The defect formation energy and outward shift of the neighbours of tantalum vacancies

This table contains 8 tantalum vacancies together with their defect formation energy and outward shift of the neighbours. None of the values were taken from elsewhere, since I calculated all of them with SevenNet-l3i5 in SevenNet 0.13.0.

```
crystal	crystal structure	defect	defect formation energy (eV)	mean outward shift of neighbours (Å)
TaWN2	Imm2	Ta vacancy, cell of 31 atoms	1.71	0.0
TaCu	R-3m	Ta vacancy, cell of 31 atoms	1.90	-0.1
TaNbN	P31m	Ta vacancy, cell of 26 atoms	3.15	0.0
TaWC2	Pmm2	Ta vacancy, cell of 31 atoms	3.95	0.1
TaNb2SiC4	P3m1	Ta vacancy, cell of 31 atoms	4.12	0.1
TaSi3C4	P3m1	Ta vacancy, cell of 31 atoms	4.32	0.1
Hf2TaC3	I4/mmm	Ta vacancy, cell of 29 atoms	5.76	0.1
YTaO4	P2/c	Ta vacancy, cell of 23 atoms	17.11	0.2
```

Of all the crystals in the table, the Ta vacancy in YTaO4 has the highest defect formation energy (17.11 eV) and the Ta vacancy in TaWN2 the lowest (1.71 eV). Crystals with a higher defect formation energy mostly have a larger outward shift of the neighbours as well, though this is a tendency and not a strict rule. For the Ta vacancy in TaCu and the Ta vacancy in TaWN2, the relation is reversed. The defect formation energy of the Ta vacancy in TaCu is higher (1.90 eV against 1.71 eV), but its outward shift of the neighbours is smaller (−0.1 Å against 0.0 Å). I treated the defects as neutral, and the defect energies are given for exchange of atoms with the pure elements.